Calculations with PBE+D3(BJ) in VASP 6.6.1 supplied the maximum zone-centre phonon frequency without LO shift and minimum direct gap of the 8 crystals that contain sulfur shown in the table.

```
crystal,structure,"max. phonon at Γ, no LO shift (cm⁻¹)",minimum direct gap (eV)
TiS3,P2_1/m,539,0.3
ZrPtSe2S2,P2/m,311,0.6
HfSeS,P2/m,310,0.6
SiSnSe2S2,P2/m,424,0.8
Zr2HfSeS5,P3m1,343,1.0
ZrPtS4,P3m1,343,1.2
ScGaS3,P3m1,422,1.3
Zr2Hf3S10,P-3m1,352,1.4
```

Of all entries, the largest minimum direct gap belongs to Zr2Hf3S10 (1.4 eV) and the smallest minimum direct gap to TiS3 (0.3 eV). The maximum zone-centre phonon frequency without LO shift does not follow the minimum direct gap in any evident manner here.